The following table collects the lattice parameter c and volume per atom for 13 crystals with the hcp structure. Every entry comes from a calculation with SCAN in VASP.

| crystal | c (Å) | volume per atom (Å³) |
|---|---|---|
| Y | 5.69 | 33.244 |
| Cd | 5.67 | 21.557 |
| In | 5.24 | 26.436 |
| Mg | 5.14 | 22.474 |
| Zn | 5.03 | 14.460 |
| Hf | 4.98 | 21.500 |
| Ag | 4.72 | 17.080 |
| Ti | 4.61 | 17.081 |
| Tc | 4.37 | 14.084 |
| Rh | 4.32 | 13.531 |
| Cu | 4.11 | 11.239 |
| Ni | 4.06 | 10.396 |
| Fe | 3.82 | 9.735 |

There is a clear tendency here: where the volume per atom is larger, the lattice parameter c is usually larger too. An exception appears with Ti and Zn. Although Ti has the larger volume per atom (17.081 Å³ against 14.460 Å³), its lattice parameter c of 4.61 Å is smaller than the 5.03 Å of Zn.